## Computed surface energy, band gap and electron affinity across films with (001) faces

Below are 8 films with (001) faces with their surface energy, band gap and electron affinity, each calculated in ABINIT 10.8.3 using PBEsol.

| crystal | crystal structure | film | surface energy (J/m²) | band gap (eV) | electron affinity (eV) |
|---|---|---|---|---|---|
| HfO2(001) | P2_1/c | 7.8 Å | 1.6 | 4.23 | 3.02 |
| SiGeO4(001) | P2_1 | 21.1 Å | 1.6 | 2.87 | 5.23 |
| AlPO4(001) | P2_1 | 4.5 Å | 0.5 | 5.70 | 2.59 |
| LiAlO2(001) | P4_12_12 | 7.8 Å | 1.7 | 3.75 | 2.58 |
| ZrHfO4(001) | P2_1/c | 8.0 Å | 1.5 | 3.38 | 3.02 |
| BaH2(001) | Pnma | 11.6 Å | 0.5 | 2.41 | 1.24 |
| BaO(001) | rock salt | 11.2 Å | 0.4 | 2.13 | 1.00 |
| BaTiAg2Se4(001) | I222 | 8.4 Å | 0.3 | 1.10 | 4.36 |

The table shows no consistent connection between electron affinity and surface energy.